### Crystals of space group I4/mmm: calculated density of states near the Fermi level and mean nearest-neighbour distance

For 9 crystals of space group I4/mmm, the density of states near the Fermi level and mean nearest-neighbour distance were calculated with PBE using CP2K, and the results are collected in the table. The column for mean atomic mass was filled in from the formulas, not from the calculations.

```
crystal	mean atomic mass (u)	DOS within 0.2 eV of the Fermi level (states/eV per atom)	mean nearest-neighbour distance (Å)
ZrCr2N3	40	0.3	2.07
YNbSi4	49	0.6	2.66
Zr5C2N3	52	0.3	2.29
Hf2TiCN2	74	0.3	2.20
Hf3Nb2C5	78	0.3	2.27
LaMn2Ge2	79	0.7	2.61
MnFe2Pt	90	0.7	2.58
LaIr2Si2	116	0.4	2.59
ZnAu2Sb2	141	0.5	2.93
```

A larger mean nearest-neighbour distance tended to go with a higher density of states near the Fermi level in this set. The tendency did not hold for ZnAu2Sb2 and MnFe2Pt. Although the mean nearest-neighbour distance of ZnAu2Sb2 was larger (2.93 Å, compared with 2.58 Å), its density of states near the Fermi level came out lower (0.5 states/eV per atom, compared with 0.7 states/eV per atom). The mean nearest-neighbour distance ranged from 2.07 Å for ZrCr2N3 to 2.93 Å for ZnAu2Sb2, so these two crystals had the smallest and the largest mean nearest-neighbour distance in the set. With a mean nearest-neighbour distance of 2.61 Å for LaMn2Ge2 and 2.59 Å for LaIr2Si2, the two crystals were close in mean nearest-neighbour distance, yet their density of states near the Fermi level came out clearly apart, at 0.7 states/eV per atom and 0.4 states/eV per atom.